The table below lists the shear modulus, maximum zone-centre phonon frequency without LO shift and formation energy of 10 crystals that contain germanium, all of which were calculated with PET-OMat-S in UPET 0.3.1.

```
crystal      structure  shear modulus (GPa)  max. phonon at Γ, no LO shift (cm⁻¹)  formation energy (eV/atom)
Ta3Co3SiGe2        P-6                 85.8                                 417.6                     -0.4280
Ni4Si3Ge            R3                 35.0                                 357.7                     -0.3231
ZrVCo6Ge5        P-6m2                 86.6                                 354.7                     -0.2973
Co5Si3Ge2         C2/m                 24.4                                 353.0                     -0.2490
Pd2Ir2SiGe        P3m1                 45.8                                 333.7                     -0.3333
LiAlGe          P4/nmm                 19.9                                 330.0                     -0.2501
CoNiSi2Ge2        R-3m                 39.9                                 308.2                     -0.2777
MnCo2CuGe2       P-3m1                 40.5                                 275.4                     -0.1180
Ge4SeS3           Cmmm                 34.2                                 207.9                     -0.1988
NaMgGa2Ge2        P3m1                  9.3                                 191.6                     -0.0938
```

Among these crystals, Ta3Co3SiGe2 has the highest maximum zone-centre phonon frequency without LO shift, at 417.6 cm⁻¹, while NaMgGa2Ge2 has the lowest, at 191.6 cm⁻¹. In most cases, the crystals whose formation energy is higher are those whose maximum zone-centre phonon frequency without LO shift is lower.

This tendency does not hold everywhere. ZrVCo6Ge5 has a higher formation energy than Pd2Ir2SiGe (-0.2973 eV/atom against -0.3333 eV/atom), yet its maximum zone-centre phonon frequency without LO shift of 354.7 cm⁻¹ is higher than the 333.7 cm⁻¹ of Pd2Ir2SiGe. With a formation energy of -0.2490 eV/atom against -0.2777 eV/atom for CoNiSi2Ge2, Co5Si3Ge2 too has the higher formation energy of its pair, and yet its maximum zone-centre phonon frequency without LO shift, at 353.0 cm⁻¹, is higher than the 308.2 cm⁻¹ found for CoNiSi2Ge2. The mean maximum zone-centre phonon frequency without LO shift of the 5 crystals that contain silicon is 354.0 cm⁻¹. The crystals that remain have a mean maximum zone-centre phonon frequency without LO shift of 271.9 cm⁻¹.